## Properties of point defects in crystals that contain nitrogen: gap between filled and empty levels and maximum atomic spin moment

For 9 point defects in crystals that contain nitrogen, the gap between filled and empty levels and maximum atomic spin moment were calculated with LAK, using VASP, and are collected in the table. The geometries used here were obtained from an earlier relaxation with r2SCAN.

```
crystal    crystal structure                                      defect  gap between filled and empty levels (eV)  max. spin moment of an atom (μB)
Sc2AlInN4              P-4m2                Al vacancy, cell of 31 atoms                                     0.000                               0.2
Si2GeN4                   Pm                  Sb-doped, cell of 28 atoms                                     1.196                               0.2
ZnSnN2                   R3m                Zn vacancy, cell of 27 atoms                                     0.000                               0.4
AlIn2N3                 P3m1  In vacancy (site 1 of 2), cell of 23 atoms                                     0.144                               0.6
SiGe5N8                   Pm                  Bi-doped, cell of 28 atoms                                     0.104                               0.2
GaAlN2                  P3m1                  Pb-doped, cell of 36 atoms                                     0.394                               0.2
Si3Ge3N8                  P3   N vacancy (site 6 of 8), cell of 27 atoms                                     0.000                               0.1
ScInN2                  P3m1                  Pb-doped, cell of 36 atoms                                     0.172                               0.1
SiN2                    Pa-3                  As-doped, cell of 24 atoms                                     0.000                               0.2
```

Across the table, the maximum atomic spin moment shows no clear dependence on the gap between filled and empty levels.